# Calculated change in volume per atom and density of states near the Fermi level for point defects in crystals that contain molybdenum

The change in volume per atom and density of states near the Fermi level of 12 point defects in crystals that contain molybdenum were calculated with r2SCAN in VASP 6.6.1 and are gathered in the table that follows.

| crystal | crystal structure | defect | change in volume (%) | DOS within 0.4 eV of the Fermi level (states/eV per atom) |
|---|---|---|---|---|
| AlMoB | Cmcm | 25% Ga | 0.0 | 0.2 |
| NbW2Mo3C6 | P3m1 | 16.7% B | 1.9 | 0.3 |
| ZrAlMoN3 | I4mm | 6.67% S | 3.6 | 0.4 |
| GaMo3 | Pm-3n | Pb-doped, cell of 32 atoms | 1.7 | 0.5 |
| MoB2 | P6/mmm | Ta-doped, cell of 24 atoms | 0.6 | 0.5 |
| NbMoAs2 | P-3m1 | Sn-doped, cell of 32 atoms | 1.4 | 0.5 |
| WMo | CsCl type | 12.5% Nb | 0.6 | 0.5 |
| W3Mo2 | Fmmm | 16.7% Nb | 1.1 | 0.5 |
| WMo2 | CdI2 type | 11.1% Cr | −1.1 | 0.6 |
| Nb2W2Mo | Cm | 16.7% Zr | 1.3 | 0.6 |
| NbAlMo2 | Ama2 | 25% Ti | −0.7 | 0.7 |
| Cu2Ru3Mo | P-6m2 | 16.7% Au | 2.4 | 0.9 |

At 3.6 %, the change in volume per atom of ZrAlMoN3 with 6.67% S is the largest listed, whereas that of WMo2 with 11.1% Cr, at −1.1 %, is the smallest. Within this table there is no discernible connection between the change in volume per atom and the density of states near the Fermi level.